Computed work function and density of states near the Fermi level of selected films with (110) faces

The work function and density of states near the Fermi level shown for the following 8 films with (110) faces were obtained by calculation, with PBEsol+D3(BJ) as the method and GPAW 26.7.0 as the code. The structures used here come from an earlier relaxation with PBEsol.

```json
[
  {"crystal": "Al2Cu(110)", "crystal structure": "antifluorite", "film": "8.1 Å", "work function (eV)": 4.53, "DOS within 0.2 eV of the Fermi level (states/eV per atom)": 0.475},
  {"crystal": "Al2SbAs(110)", "crystal structure": "–", "film": "8 Å, As at the surface", "work function (eV)": 4.90, "DOS within 0.2 eV of the Fermi level (states/eV per atom)": 0.254},
  {"crystal": "AlSb(110)", "crystal structure": "–", "film": "8 Å, Sb at the surface", "work function (eV)": 4.89, "DOS within 0.2 eV of the Fermi level (states/eV per atom)": 0.400},
  {"crystal": "Al2BiSb(110)", "crystal structure": "–", "film": "8 Å, Bi at the surface", "work function (eV)": 4.51, "DOS within 0.2 eV of the Fermi level (states/eV per atom)": 0.352},
  {"crystal": "AlGaAu(110)", "crystal structure": "half-Heusler", "film": "4.3 Å", "work function (eV)": 4.54, "DOS within 0.2 eV of the Fermi level (states/eV per atom)": 0.461},
  {"crystal": "LiZn2HgP2(110)", "crystal structure": "–", "film": "8 Å, Hg at the surface", "work function (eV)": 4.91, "DOS within 0.2 eV of the Fermi level (states/eV per atom)": 0.367},
  {"crystal": "Au(110)", "crystal structure": "fcc", "film": "10.1 Å", "work function (eV)": 4.65, "DOS within 0.2 eV of the Fermi level (states/eV per atom)": 0.234},
  {"crystal": "GaInSe2(110)", "crystal structure": "P4/mmm", "film": "5.7 Å", "work function (eV)": 4.45, "DOS within 0.2 eV of the Fermi level (states/eV per atom)": 0.337}
]
```

The density of states near the Fermi level ranges from 0.234 states/eV per atom for Au(110) to 0.475 states/eV per atom for Al2Cu(110). No clear trend links the work function to the density of states near the Fermi level in the data shown. The crystals Al2SbAs(110) and LiZn2HgP2(110) have nearly the same work function (4.90 eV and 4.91 eV), but clearly different values of the density of states near the Fermi level: 0.254 states/eV per atom and 0.367 states/eV per atom. On average, the density of states near the Fermi level is 0.388 states/eV per atom for the 5 crystals that contain aluminium, and 0.313 states/eV per atom for the rest.